For 12 crystals that contain chromium, the volume per atom and maximum atomic spin moment were calculated with PBE+U in VASP, and the results are collected in the table.

| crystal | volume per atom (Å³) | max. spin moment of an atom (μB) |
|---|---|---|
| Cs6Cr2O7 (P2_1/c) | 24.5 | 1.9 |
| Na6Ti2CrF18 (P321) | 14.5 | 2.0 |
| Li6TiCr2F18 (P-3m1) | 10.9 | 2.0 |
| Li6CrO5 (Fmm2) | 8.8 | 2.0 |
| Ba3CrNiO6 (R-3c) | 15.2 | 2.1 |
| Ba4CrO6 (R-3c) | 17.6 | 2.2 |
| KV2CrO7 (P2/c) | 12.8 | 2.9 |
| Ca2V2CrO8 (C2/m) | 12.3 | 2.9 |
| Cr4FePbO8 (I-4m2) | 12.2 | 3.7 |
| BaCrFeF7 (C2/c) | 14.3 | 3.8 |
| Mn2Cr2Bi2O9 (Pbam) | 15.1 | 4.5 |
| MnCrAgF6 (P321) | 13.7 | 4.7 |

The volume per atom does not follow the maximum atomic spin moment in any clear way for these crystals. Of the crystals in the table, MnCrAgF6 has the largest maximum atomic spin moment at 4.7 μB, and Cs6Cr2O7 has the smallest, at 1.9 μB.